## Point defects in crystals that contain silicon: maximum atomic spin moment, maximum gap near the Fermi level, change in volume per atom and distance to the site's neighbours

For 10 point defects in crystals that contain silicon we tabulate the maximum atomic spin moment, maximum gap near the Fermi level, change in volume per atom and distance to the site's neighbours. These are computed results, obtained with HSE06 using the unnamed plane-wave code.

| crystal | crystal structure | defect | max. spin moment of an atom (μB) | max. gap near the Fermi level (eV) | change in volume (%) | mean distance to neighbours (Å) |
|---|---|---|---|---|---|---|
| Si2N2O | Cmc2_1 | 8.33% Sb | 0.3 | 2.9 | 1.88 | 2.426 |
| Y2Si2O7 | P2_1/m | Sb-doped, cell of 44 atoms | 0.2 | 2.9 | 1.63 | 1.949 |
| SiO2 | P4_12_12 | 12.5% C | 1.0 | 3.8 | 8.42 | 1.809 |
| In2Si2O7 | C2/m | Hg-doped, cell of 33 atoms | 0.3 | 3.0 | 1.11 | 2.300 |
| SiC | P6_3mc | Nb-doped, cell of 32 atoms | 0.4 | 2.4 | 2.68 | 2.041 |
| HfSiO4 | I4_1/amd | 12.5% V | 1.0 | 3.6 | -1.50 | 2.103 |
| Si3N4 | P6_3/m | Rh-doped, cell of 42 atoms | 0.4 | 1.9 | 1.21 | 1.940 |
| SiS2 | I-42d | Sb-doped, cell of 24 atoms | 0.1 | 1.5 | 5.37 | 2.494 |
| MgSiN2 | Pna2_1 | Na-doped, cell of 32 atoms | 0.5 | 3.9 | 1.69 | 2.300 |
| Cu2SiS3 | Cmc2_1 | Cd-doped, cell of 36 atoms | 0.2 | 1.0 | 2.45 | 2.534 |

There is a tendency, rather than a strict rule, for a larger maximum atomic spin moment to accompany a larger maximum gap near the Fermi level. Compare Rh-doped Si3N4 with Sb-doped Y2Si2O7. The maximum atomic spin moment is 0.4 μB for Rh-doped Si3N4 and 0.2 μB for Sb-doped Y2Si2O7, so Rh-doped Si3N4 has the larger maximum atomic spin moment, but its maximum gap near the Fermi level is smaller: 1.9 eV against 2.9 eV.